Computed net spin moment per atom, volume per atom and formation energy for a set of crystals of space group Im-3

The table lists the net spin moment per atom, volume per atom and formation energy of 8 crystals of space group Im-3, calculated with PBE+U in VASP. Mean atomic masses are taken from the formulas, not from the calculations.

```
crystal      net moment per atom (μB)  mean atomic mass (u)  volume per atom (Å³)  formation energy (eV/atom)
YCr4Ni3O12                      0.750                  33.2                  10.1                      -2.016
EuOs4Sb12                       0.392                 139.6                  24.7                      -0.146
EuOs4P12                        0.401                  75.6                  15.8                      -0.558
CaV4Ag3O12                      0.050                  38.0                  10.9                      -1.942
KMn4Cr3O12                      1.150                  30.3                  10.4                      -1.937
Mn3Ni4SnO12                     0.836                  35.5                  10.0                      -1.390
CaMn4Zn3O12                     0.600                  32.4                  10.1                      -1.919
EuPd4Bi12                       0.418                 181.5                  29.6                      -0.259
```

The mean atomic mass and the volume per atom broadly increase together across the table. Mn3Ni4SnO12 and KMn4Cr3O12 depart from this. Mn3Ni4SnO12 has the higher mean atomic mass (35.5 u against 30.3 u), yet its volume per atom is smaller (10.0 Å³ against 10.4 Å³). No crystal in the table exceeds the volume per atom of EuPd4Bi12, which is 29.6 Å³. None falls below that of Mn3Ni4SnO12, which is 10.0 Å³.